The table lists the maximum zone-centre phonon frequency without LO shift, elastic constant C11 and Young's modulus of 13 crystals that contain titanium, calculated with GFN1-xTB in tblite.

```
crystal   structure  max. phonon at Γ, no LO shift (cm⁻¹)  C11 (GPa)  Young's modulus (GPa)
TiSi5N8        R-3m                                 775.7     462.93                  395.7
Ti4C3N        Pm-3m                                 537.6     450.52                  350.0
Ti4VC5         R-3m                                 617.7     449.95                  339.9
ZrTi4N5        R-3m                                 491.1     407.72                  307.7
Ti3CN2        P-3m1                                 499.7     402.21                  294.7
Ti4CN3        Pm-3m                                 531.0     400.77                  301.8
HfTi3CN3        R3m                                 566.4     366.77                  282.7
TiSi3C4         R3m                                 790.8     365.89                  239.1
TiIr7         Fm-3m                                 172.2     331.72                  325.1
TiRh7         Fm-3m                                 226.6     288.93                  262.1
Ti3SeS2       P-6m2                                 275.8     113.44                  102.0
LiTi2Se4     spinel                                 386.6      74.48                   61.0
TiS2          Fd-3m                                 334.1      47.14                   46.3
```

Crystals with a higher maximum zone-centre phonon frequency without LO shift generally have a higher elastic constant C11 as well, though not without exception. Compare TiSi3C4 and Ti4C3N: the maximum zone-centre phonon frequency without LO shift is higher for TiSi3C4 (790.8 cm⁻¹ as opposed to 537.6 cm⁻¹), yet the elastic constant C11 of TiSi3C4 is lower, at 365.89 GPa against 450.52 GPa.